Calculations with AM05 in VASP gave the band gaps of 12 crystals that contain oxygen shown in the table. Input structures: relaxed with PBE. Unlike the other columns, mean atomic mass does not come from the calculations but from the formula.

| crystal | structure | band gap (eV) | mean atomic mass (u) |
|---|---|---|---|
| Ba2ZrPbO6 | P4/mmm | 0.3 | 67 |
| ZrHf3O8 | I-42m | 4.4 | 63 |
| Ba2ZrMnO6 | P4/mmm | 0.0 | 52 |
| Ba3Ti2SnO9 | P4/mmm | 1.7 | 51 |
| Zr2HfGeO8 | P-42m | 3.8 | 47 |
| Lu2Si3N4O3 | P-42_1m | 2.6 | 45 |
| La2SiGeO7 | Cm | 4.3 | 45 |
| CaCuSO | Cmcm | 0.0 | 38 |
| NaNbO3 | R3c | 2.8 | 33 |
| LiNb2HO6 | R3 | 3.0 | 29 |
| NaFeO2 | C2/m | 0.0 | 28 |
| Si2GeO6 | C222 | 4.3 | 25 |

In this table, band gap does not follow mean atomic mass in any clear way. The 3 crystals that contain germanium have a mean band gap of 4.1 eV. For the others, the mean is 1.6 eV.